Here we have calculated the Debye temperature, elastic constant C44 and density of states near the Fermi level for 10 crystals of space group I4/mmm, using PBEsol as the method and the unnamed code as the program, and collected the results in a table.

```
crystal      elastic Debye temperature (K)  C44 (GPa)  DOS within 0.2 eV of the Fermi level (states/eV per atom)
La4InTe3                            210.22      13.17                                                        0.5
La2Sb                               220.42      25.65                                                        1.3
Ta8Pd                               277.73      83.48                                                        0.7
TaPd8                               331.21     110.08                                                        0.8
Sc2Zn4FeGe2                         369.10      51.16                                                        0.4
WMo8                                452.92     111.98                                                        0.6
AlFe7                               518.41     145.13                                                        1.1
TiCo2Si2                            582.64      89.54                                                        0.5
ZrCo2Si2                            590.26     124.25                                                        0.5
Ti2MoCN2                            830.31     145.51                                                        0.4
```

If we sort the table by Debye temperature, Ti2MoCN2 comes out on top with 830.31 K, and La4InTe3 sits at the bottom with 210.22 K. As a rule of thumb for this table, a higher Debye temperature mostly comes with a higher elastic constant C44, even if not every pair of crystals follows it. An exception can be found in TiCo2Si2 and WMo8. With 582.64 K, TiCo2Si2 has a higher Debye temperature than WMo8 with 452.92 K, yet its elastic constant C44 (89.54 GPa) is lower than the elastic constant C44 of WMo8 (111.98 GPa).